**Ionisation energy and band gap of films that contain hydrogen**

We consider 9 films that contain hydrogen. Their ionisation energy and band gap were calculated with SIESTA 5.4.2 at the PBE level and are listed below. All structures were first relaxed with PBEsol, and the calculations were then performed on them.

| crystal | crystal structure | film | ionisation energy (eV) | band gap (eV) |
|---|---|---|---|---|
| CuH(10-10) | wurtzite | 7.3 Å | 4.43 | 0.4 |
| Si3H(111) | – | 9 Å, H-capped, H at the surface | 4.81 | 1.1 |
| La4H3N3(100) | P2/m | 12.0 Å | 3.63 | 1.4 |
| AlH3(11-20) | R-3c | 11.0 Å | 6.51 | 2.0 |
| CsKMnH6(110) | F-43m | 12.0 Å | 4.91 | 2.1 |
| LaAlH6(11-20) | R-3m | 16.1 Å | 5.25 | 2.2 |
| K2PtH4(100) | I4/mmm | 14.2 Å | 4.69 | 2.5 |
| AlHO2(001) | Pa-3 | 7.1 Å | 6.94 | 4.1 |
| MgZnHF3(110) | Cmcm | 4.5 Å | 7.89 | 6.3 |

- A tendency can be seen in the table: a higher ionisation energy mostly comes with a larger band gap.
- AlH3(11-20) and K2PtH4(100) form an exception: with ionisation energy values of 6.51 eV and 4.69 eV, the band gap of AlH3(11-20) (2.0 eV) is smaller than that of K2PtH4(100) (2.5 eV).
- Of the crystals listed, MgZnHF3(110) has the highest ionisation energy, 7.89 eV, and La4H3N3(100) the lowest, 3.63 eV.
- A mean ionisation energy of 6.23 eV is found for the 3 crystals that contain aluminium, compared with 5.06 eV for the rest.